Using VASP 6.6.1 and rVV10, the minimum direct gaps were calculated for 8 crystals that contain germanium, as listed in the table below. The structures used here come from an earlier relaxation with rev-vdW-DF2. Unlike the other columns, the mean atomic mass is not computed but simply read off from the formula.

| crystal | minimum direct gap (eV) | mean atomic mass (u) |
|---|---|---|
| Ge2Sb2Te5 (P-3m1) | 0.28 | 114.1 |
| GaGe2SbS5 (P3m1) | 0.56 | 55.2 |
| GeSb2Te2Se2 (R3m) | 0.32 | 104.2 |
| GeBi2Te4 (R-3m) | 0.49 | 143.0 |
| Sc2Ge2Te5 (P-3m1) | 0.79 | 97.0 |
| Sc2Ge2S5 (P-3m1) | 0.99 | 43.9 |
| Sc2Ge2Se5 (P-3m1) | 0.80 | 70.0 |
| GeF2 (P2_12_12_1) | 4.32 | 36.9 |

The mean atomic mass mostly falls as the minimum direct gap rises. It does not hold for GeBi2Te4 and Ge2Sb2Te5. Here the crystal with the larger minimum direct gap, GeBi2Te4 (0.49 eV against 0.28 eV), is also the one whose mean atomic mass is higher (143.0 u against 114.1 u).